Using CP2K 2026.2 with PBE, I calculated the band gap, ionisation energy and electron affinity of 6 films with (110) faces, as listed below.

| crystal | crystal structure | film | band gap (eV) | ionisation energy (eV) | electron affinity (eV) |
|---|---|---|---|---|---|
| Ge(110) | diamond | 10.2 Å, H-capped | 0.6 | 4.430 | 3.8 |
| SiGe(110) | zinc blende | 15.9 Å, H-capped | 0.9 | 4.466 | 3.6 |
| Sn(110) | diamond | 9.4 Å, H-capped | 0.3 | 4.663 | 4.3 |
| GaP(110) | zinc blende | 7.8 Å | 1.3 | 5.439 | 4.1 |
| KCl(110) | rock salt | 6.8 Å | 4.0 | 5.589 | 1.6 |
| BP(110) | zinc blende | 14.4 Å | 0.5 | 5.599 | 5.1 |

- The band gap ranged from 0.3 eV for Sn(110) up to 4.0 eV for KCl(110).
- The band gap and the electron affinity tended to move in opposite directions: where the band gap was larger, the electron affinity was mostly smaller.
- One exception was GaP(110): its band gap was larger than that of Ge(110) (1.3 eV against 0.6 eV), yet its electron affinity was larger (4.1 eV against 3.8 eV).